Computed c-axis Drude plasma energy and Poisson's ratio: crystals of three elements

Listed below are 8 crystals of three elements together with their c-axis Drude plasma energy and Poisson's ratio. All values were calculated with PBEsol using VASP.

| crystal | structure | c-axis Drude plasma energy (eV) | Poisson's ratio |
|---|---|---|---|
| ZnNiCu2 | P4/mmm | 4.408 | 0.312 |
| TiAlAg | I4mm | 3.430 | 0.282 |
| NbAl3Ni2 | P4/mmm | 4.926 | 0.282 |
| LuCu2Si2 | I4/mmm | 4.597 | 0.259 |
| NiRuSi2 | P4mm | 3.825 | 0.322 |
| Sc2AsO | R-3m | 3.688 | 0.269 |
| Al3Rh2Ru | P4/mmm | 4.582 | 0.260 |
| Al3CuAg | P3m1 | 5.672 | 0.373 |

When the Poisson's ratio and the c-axis Drude plasma energy are compared across the table, no consistent relation is found. The Poisson's ratio of Al3CuAg, 0.373, is the highest value in the table. At the other end, 0.259 is obtained for LuCu2Si2.